Calculated bulk modulus, volume per atom, Debye temperature and elastic constant C11 of crystals with the half-Heusler structure

Calculations with PBEsol in CP2K 2026.2 gave the bulk modulus, volume per atom, Debye temperature and elastic constant C11 of 8 crystals with the half-Heusler structure, which the table reports.

| crystal | bulk modulus (GPa) | volume per atom (Å³) | elastic Debye temperature (K) | C11 (GPa) |
|---|---|---|---|---|
| TaCoSi | 220.51 | 14.45 | 470.62 | 382.7 |
| VCoSi | 210.82 | 12.89 | 619.20 | 354.1 |
| LiZnN | 124.29 | 9.64 | 659.70 | 287.7 |
| ScNiSb | 113.07 | 18.62 | 405.71 | 213.1 |
| VNiSb | 134.65 | 16.83 | 333.26 | 205.8 |
| VNiAs | 154.11 | 14.40 | 336.52 | 200.1 |
| YPtP | 122.13 | 20.19 | 209.70 | 172.9 |
| YPtAs | 114.09 | 21.37 | 250.01 | 166.8 |

Crystals with a larger volume per atom tend to have a lower Debye temperature. TaCoSi and VNiAs depart from this tendency. The volume per atom of TaCoSi is larger (14.45 Å³ against 14.40 Å³), but its Debye temperature is higher (470.62 K against 336.52 K). In the table, the volume per atom of YPtAs (21.37 Å³) is the largest, and that of LiZnN (9.64 Å³) the smallest.